# Lattice parameter c and minimum direct gap of crystals of space group P31m that contain nitrogen from calculation

Here we gather the calculated lattice parameter c and minimum direct gap of 9 crystals of space group P31m that contain nitrogen. Every value was obtained with LAK using VASP.

| crystal | c (Å) | minimum direct gap (eV) |
|---|---|---|
| Y3Al2InN6 | 5.55 | 1.870 |
| ScAl2In3N6 | 5.49 | 1.941 |
| Sc6AsN5 | 5.51 | 2.332 |
| Al6P5N | 6.13 | 2.545 |
| Al2Ga3InN6 | 5.23 | 2.794 |
| Al3Ga2InN6 | 5.23 | 2.887 |
| ScAl2Ga3N6 | 5.14 | 3.481 |
| Al6AsN5 | 5.20 | 3.792 |
| ScAl2B3N6 | 4.70 | 4.284 |

The two ends of the table in minimum direct gap are ScAl2B3N6, with 4.284 eV, and Y3Al2InN6, with 1.870 eV, the former having the largest minimum direct gap and the latter the smallest minimum direct gap. On the whole, the minimum direct gap and the lattice parameter c move in opposite directions: where the minimum direct gap is larger, the lattice parameter c is mostly smaller, with some exceptions. Al6P5N and ScAl2In3N6 run against this tendency. Al6P5N has the larger minimum direct gap (2.545 eV against 1.941 eV), while its lattice parameter c of 6.13 Å is larger than the 5.49 Å of ScAl2In3N6.